The following data cover 9 films that contain zinc. Their surface energy, electron affinity and band gap were calculated with PBEsol, using GPAW 26.7.0 with local orbitals.

| crystal | crystal structure | film | surface energy (J/m²) | electron affinity (eV) | band gap (eV) |
|---|---|---|---|---|---|
| Mg2Zn3Te5(100) | Imm2 | 8.8 Å | 0.38 | 3.356 | 2.1 |
| Zn2CdTe2Se(11-20) | P3m1 | 6.4 Å | 0.35 | 3.640 | 1.8 |
| ZnO(100) | P4_2/mnm | 5.5 Å | 0.80 | 4.119 | 1.4 |
| Zn2Cd3S5(010) | Cm | 5.9 Å | 0.58 | 3.956 | 2.0 |
| ZnS(11-20) | wurtzite | 5.7 Å | 0.62 | 3.440 | 2.8 |
| ZnHgS2(11-20) | P3m1 | 7.9 Å | 0.33 | 4.407 | 1.6 |
| Zn2AsI(11-20) | P3m1 | 6.2 Å | 0.36 | 3.533 | 1.8 |
| ZnCdTeSe(11-20) | P3m1 | 4.3 Å | 0.25 | 3.071 | 2.7 |
| Zn3SeS2(11-20) | P3m1 | 3.9 Å | 0.48 | 3.060 | 2.9 |

In this table the surface energy and the electron affinity show no clear relation. The values of surface energy span the interval between ZnCdTeSe(11-20), with 0.25 J/m², and ZnO(100), with 0.80 J/m². Taking the 3 crystals that contain tellurium separately gives a mean surface energy of 0.33 J/m², while the remaining crystals average 0.53 J/m².